**Crystals with the zinc-blende structure, with computed density, mean nearest-neighbour distance and band gap**

The following values of density, mean nearest-neighbour distance and band gap were computed for 9 crystals with the zinc-blende structure. All calculations were performed with revPBE in SIESTA 5.4.2.

| crystal | density (g/cm³) | mean nearest-neighbour distance (Å) | band gap (eV) |
|---|---|---|---|
| BP | 2.9 | 1.99 | 1.4 |
| AgCl | 4.2 | 2.65 | 1.7 |
| BeSe | 4.2 | 2.25 | 3.2 |
| InP | 4.4 | 2.61 | 0.4 |
| BeTe | 5.0 | 2.46 | 2.5 |
| GaSb | 5.1 | 2.73 | 0.0 |
| GeSn | 5.1 | 2.73 | 0.0 |
| NbN | 6.5 | 2.07 | 0.0 |
| HgO | 9.6 | 2.30 | 0.0 |

The highest density in the table is found for HgO, at 9.6 g/cm³, and the lowest density for BP, at 2.9 g/cm³. The density and the band gap are seen to move in opposite directions in most cases, so that crystals with a higher density tend to show a smaller band gap. If BeTe is compared with BP, the tendency is seen to be reversed. The density of BeTe (5.0 g/cm³) is higher than that of BP (2.9 g/cm³), whereas its band gap (2.5 eV) is larger than that of BP (1.4 eV). The crystals BeTe and GaSb have nearly the same density (5.0 g/cm³ and 5.1 g/cm³), yet their values of band gap differ clearly: 2.5 eV against 0.0 eV.